Crystals that contain palladium: bulk modulus, elastic constant C44 and elastic constant C33

The following table gathers 11 crystals that contain palladium, together with their bulk modulus, elastic constant C44 and elastic constant C33 as calculated at the PBEsol level in the unnamed plane-wave code.

```
crystal,bulk modulus (GPa),C44 (GPa),C33 (GPa)
NiPdSn4 (P4/mmm),93.30,23.19,131
In4CuPd (P4/mmm),79.96,32.47,134
SrPdP (P6_3/mmc),82.90,33.33,106
YCdPd (P-62m),93.23,35.09,97
NiPd2RuGe2 (P-4m2),186.94,36.93,303
CoNiPd (P3m1),217.01,84.45,391
AlPd8 (I4/mmm),199.89,88.56,239
FePdPt2 (P4/mmm),236.12,109.43,308
Mn4Co3Pd (P4/mmm),198.27,122.14,287
NiPd (P4/mmm),210.21,123.45,262
NbPdSi (P-62m),212.00,130.13,294
```

If you plot the elastic constant C33 against the bulk modulus, most points follow a rising trend, so a higher bulk modulus usually means a higher elastic constant C33. You can see an exception in NiPd and NiPd2RuGe2: NiPd has the higher bulk modulus of the two, 210.21 GPa compared with 186.94 GPa, and still its elastic constant C33 (262 GPa) is lower than that of NiPd2RuGe2 (303 GPa). You will find one more exception when you look at YCdPd and In4CuPd: the bulk modulus of YCdPd is higher, 93.23 GPa against 79.96 GPa, while its elastic constant C33 is still lower, 97 GPa compared with 134 GPa. As for the bulk modulus, the two ends of the range are marked by FePdPt2 with 236.12 GPa and by In4CuPd with 79.96 GPa.